## Crystals that contain sodium: bulk modulus, mean nearest-neighbour distance, Debye temperature and minimum optical phonon frequency

The table below has 10 crystals that contain sodium in it. The columns are bulk modulus, mean nearest-neighbour distance, Debye temperature and minimum optical phonon frequency. None of it is measured. It all comes from SevenNet-l3i5 runs in SevenNet.

| crystal | structure | bulk modulus (GPa) | mean nearest-neighbour distance (Å) | elastic Debye temperature (K) | min. optical phonon at Γ (cm⁻¹) |
|---|---|---|---|---|---|
| Na2TaNbO6 | R-3 | 129.1 | 2.086 | 449.8 | -118.0 |
| Na2Ca6BiSbO12 | R-3 | 79.7 | 2.175 | 424.4 | 102.7 |
| Na2TaNbO6 | Pm | 150.6 | 2.050 | 362.5 | 40.7 |
| NaSr2AuO4 | P4/mmm | 72.2 | 2.230 | 336.2 | 57.6 |
| NaLiS | half-Heusler | 32.2 | 2.685 | 321.2 | 219.4 |
| NaAgO | P4/mmm | 52.8 | 2.208 | 305.2 | 121.0 |
| Na2TeO4 | Fddd | 28.6 | 1.988 | 252.4 | 41.7 |
| Na3CaLaSe4 | P-43m | 36.6 | 2.877 | 187.9 | 52.4 |
| Na2AlIn | F-43m | 28.8 | 3.128 | 186.5 | 118.8 |
| Na2ZnTe2 | P2_1/c | 19.6 | 2.849 | 146.1 | 28.1 |

Which crystal has the highest bulk modulus? That's Na2TaNbO6 (Pm), at 150.6 GPa. The lowest belongs to Na2ZnTe2, at 19.6 GPa. Put the bulk modulus next to the Debye temperature. Mostly, when one goes up, so does the other.

Here's an exception. The bulk modulus of Na2TaNbO6 (Pm), 150.6 GPa, is higher than the 129.1 GPa of Na2TaNbO6 (R-3). Even so, the Debye temperature of Na2TaNbO6 (Pm) is lower: 362.5 K, where Na2TaNbO6 (R-3) has 449.8 K. There are 6 crystals here that contain oxygen. On average their bulk modulus is 85.5 GPa, against 29.3 GPa for the remaining ones. Here are the phonon frequencies. Watch for negative values. Each one marks an imaginary frequency. That tells us this form of the structure is not stable.